**Summary of ionisation energy and electron affinity in films with (11-20) faces**

PBE+D3 calculations in CP2K give the ionisation energy and electron affinity shown below for 14 films with (11-20) faces. Relaxation of the structures was done earlier with PBE.

```
crystal           crystal structure    film  ionisation energy (eV)  electron affinity (eV)
K4ZnP2(11-20)                  R-3m   8.5 Å                     2.8                     2.5
Na3Li3Sb2(11-20)               P3m1  10.1 Å                     3.4                     2.7
CsGeBr3(11-20)                  R3m   8.0 Å                     5.8                     3.2
Li3P(11-20)                P6_3/mmc   6.3 Å                     4.2                     3.3
GaAl3N4(11-20)                 P3m1   6.3 Å                     5.9                     3.4
Ga2SbP(11-20)                  P3m1   4.1 Å                     5.3                     3.8
In3Sb2P(11-20)                 P3m1   9.1 Å                     4.7                     3.9
GaInAs2(11-20)                  R3m   8.4 Å                     5.0                     4.0
AlGaInN3(11-20)                P3m1   6.6 Å                     5.4                     4.3
InCuO2(11-20)                  R-3m   8.4 Å                     4.6                     4.5
In2PN(11-20)                   P3m1   7.8 Å                     5.4                     4.7
Al2GaSb3(11-20)                P3m1   6.6 Å                     4.8                     4.7
MgZn3O4(11-20)                 R-3m   7.6 Å                     4.9                     4.8
ZnSiAsP(11-20)                  R3m   5.8 Å                     5.0                     4.9
```

Of all entries, ZnSiAsP(11-20) has the largest electron affinity, at 4.9 eV, and K4ZnP2(11-20) the smallest, at 2.5 eV. Here the electron affinity and the ionisation energy are not clearly related.